## Crystals of space group R32 that contain nitrogen: lattice parameter a and density

These are calculated values, not measured ones: lattice parameter a and density for 8 crystals of space group R32 that contain nitrogen, computed with LDA using VASP.

```
crystal,a (Å),density (g/cm³)
VW2N3,4.860,13.5
Ta2NbN3,5.050,13.1
W2MoN3,4.909,14.1
Nb3CN2,5.110,8.3
V3CN2,4.720,6.4
Ta3CN2,5.100,15.1
Ta2WN3,5.009,15.8
KNO3,5.449,2.1
```

The extremes of the lattice parameter a are KNO3 at 5.449 Å and V3CN2 at 4.720 Å. Sorting by lattice parameter a does not put the density in any recognizable order. The lattice parameter a has no monotonic trend down the group in V3CN2 4.720 Å, Nb3CN2 5.110 Å, Ta3CN2 5.100 Å.